For 9 point defects in crystals that contain bismuth, the change in volume per atom and distance to the site's neighbours were calculated in the unnamed plane-wave code at the rVV10 level and are listed in the table.

```
crystal,crystal structure,defect,change in volume (%),mean distance to neighbours (Å)
Bi2Te2S,R-3m,"As-doped, cell of 35 atoms",-1.2,2.99
BiI,C2/m,"Br-doped, cell of 24 atoms",-1.0,3.00
Bi2S2O,P4/nmm,12.5% Sb,-0.7,2.25
Bi4Te3Se3,Cm,"Sb-doped, cell of 30 atoms",-0.4,3.09
Hg3Bi2S2Cl8,C2/m,25% Pb,-0.2,2.89
Bi2Sb2Te5S,Cm,"Sn-doped, cell of 30 atoms",-0.2,3.17
SiBi4Te7,P-3m1,6.25% Pb,-0.1,3.25
Bi2Sb2Te3Se3,R3m,"Br-doped, cell of 40 atoms",0.2,3.06
BiTe,P-3m1,"I-doped, cell of 36 atoms",1.0,3.34
```

The largest change in volume per atom in the table belongs to I-doped BiTe (1.0 %), the smallest to As-doped Bi2Te2S (-1.2 %). Sorting by change in volume per atom roughly sorts by distance to the site's neighbours too: a larger change in volume per atom mostly goes with a larger distance to the site's neighbours. Bi2S2O with 12.5% Sb goes against this tendency. Its change in volume per atom is larger than that of As-doped Bi2Te2S (-0.7 % against -1.2 %), yet its distance to the site's neighbours is smaller (2.25 Å against 2.99 Å).